The table below covers 10 crystals that contain cobalt and gives the Fermi velocity and net spin moment per atom of each. PBEsol calculations in GPAW 26.7.0 supply every value. We take the crystal structures from relaxations carried out with PBE.

```
crystal           mean Fermi velocity (×10⁵ m/s)  net moment per atom (μB)
MnFe2Co (Pmmm)                             2.517                      2.01
CoAg (WC type)                             3.027                      0.88
CoCu2 (P-3m1)                              3.918                      0.52
ZnCoO2 (P3m1)                              1.033                      0.75
FeCoAgPb (F-43m)                           2.945                      1.08
Co2SO (R-3m)                               1.063                      0.00
Co2Cu (P4/mmm)                             2.331                      1.20
Co2Au (I4/mmm)                             3.413                      1.15
TaNbCo2 (P4/mmm)                           2.492                      0.80
Co2NiRh (P3m1)                             2.815                      1.15
```

Knowing the Fermi velocity of a crystal here tells little about its net spin moment per atom. Nearly equal Fermi velocities (2.517 ×10⁵ m/s for MnFe2Co, 2.492 ×10⁵ m/s for TaNbCo2) go with clearly different net spin moments per atom (2.01 μB and 0.80 μB).